## Calculated band gap and lattice parameter a of crystals of space group P3m1 that contain bromine

The table gives the band gap and lattice parameter a of 9 crystals of space group P3m1 that contain bromine, all of which I computed at the PBE+D3(BJ) level using the unnamed plane-wave code.

| crystal | band gap (eV) | a (Å) |
|---|---|---|
| Zn3CdBr2Cl6 | 3.11 | 3.6725 |
| ZnCd3Br2Cl6 | 2.87 | 3.8159 |
| InCuBr4 | 0.00 | 3.8755 |
| Cd2BrCl3 | 2.88 | 3.8923 |
| LiInBr4 | 0.17 | 4.0147 |
| InAgBr4 | 0.00 | 4.0463 |
| InAuBr4 | 0.00 | 4.0680 |
| Ca2BrCl3 | 4.96 | 4.1120 |
| AgSbBr4 | 1.13 | 4.7908 |

Among the crystals, 4 contain chlorine. Their mean band gap is 3.46 eV, compared with 0.26 eV for the others. I find no clear relation between the band gap and the lattice parameter a in this set.